**A table of crystals that contain nitrogen and their effective hole mass and effective electron mass**

For a first look at crystals that contain nitrogen, the table shows the effective hole mass and effective electron mass of 9 of them, as calculated with LDA in SIESTA 5.4.2. Before these calculations, the crystal structures had been relaxed with a different method, PBE. One column is different from the rest: the mean atomic mass follows from the formula and is not a calculated result.

| crystal | mean atomic mass (u) | hole mass (mₑ) | electron mass (mₑ) |
|---|---|---|---|
| ZrSi4GeN8 (Pm) | 27.73 | 1.2 | 0.809 |
| Sc2InBN4 (I-4m2) | 33.95 | 0.5 | 0.582 |
| Sc3InN4 (C2/m) | 38.21 | 0.6 | 0.477 |
| GaInB2N4 (Pm) | 32.77 | 0.7 | 0.401 |
| Sc3Ga2N5 (C2/m) | 34.43 | 0.4 | 0.391 |
| Sc3In2N5 (I4/mmm) | 43.45 | 0.5 | 0.295 |
| Mg3PN (Pnma) | 23.58 | 0.3 | 0.269 |
| LiZnN (P-43m) | 28.78 | 0.4 | 0.144 |
| AlGaIn2N4 (Pm) | 47.80 | 0.3 | 0.103 |

Crystals with a larger effective hole mass mostly have a larger effective electron mass as well. The trend is not followed by GaInB2N4 and Sc2InBN4. The effective hole mass of GaInB2N4 is larger (0.7 mₑ, against 0.5 mₑ for Sc2InBN4), while the effective electron mass of GaInB2N4, at 0.401 mₑ, is smaller than the 0.582 mₑ of Sc2InBN4.